Crystals of space group P-6: volume per atom, net spin moment per atom outside the frozen 4f shells and formation energy

Listed are 15 crystals of space group P-6 with their volume per atom, net spin moment per atom outside the frozen 4f shells and formation energy, all computed at the PBE level in VASP.

| crystal | volume per atom (Å³) | net moment per atom, without frozen 4f (μB) | formation energy (eV/atom) |
|---|---|---|---|
| Nd7In6Ni5Ge3 | 22.4 | 0.00 | −0.61 |
| Tb2Ni12P7 | 12.4 | 0.00 | −0.78 |
| Nd2Mn6Fe6P7 | 12.8 | 0.51 | −0.64 |
| Ho2Ni12As7 | 13.8 | 0.00 | −0.53 |
| Nd2Co12As3P4 | 13.0 | 0.34 | −0.61 |
| Tb2Mn12P7 | 12.8 | 0.76 | −0.71 |
| Li9Tb2Co3As7 | 15.4 | 0.14 | −0.56 |
| Dy2Fe12P7 | 12.0 | 0.04 | −0.73 |
| Nd2Ni12P7 | 12.7 | 0.00 | −0.75 |
| Dy2Ni12P7 | 12.4 | 0.00 | −0.78 |
| PrErCo12P7 | 12.2 | 0.24 | −0.78 |
| Tm2Mn3Ni9P7 | 12.3 | 0.03 | −0.74 |
| Tb2Fe12P7 | 12.1 | 0.04 | −0.73 |
| Tm2Co12P7 | 11.8 | 0.23 | −0.82 |
| Nd2Ni12As7 | 14.2 | 0.00 | −0.53 |

- The volume per atom ranges from 11.8 Å³ for Tm2Co12P7 to 22.4 Å³ for Nd7In6Ni5Ge3.
- A larger volume per atom tends to go with a higher formation energy.
- Tb2Ni12P7 and Dy2Fe12P7 run against the tendency. Tb2Ni12P7 has the larger volume per atom, 12.4 Å³ against 12.0 Å³, yet the lower formation energy, −0.78 eV/atom against −0.73 eV/atom.
- The volume per atom averages 12.4 Å³ among the 11 crystals that contain phosphorus and 16.4 Å³ among the others.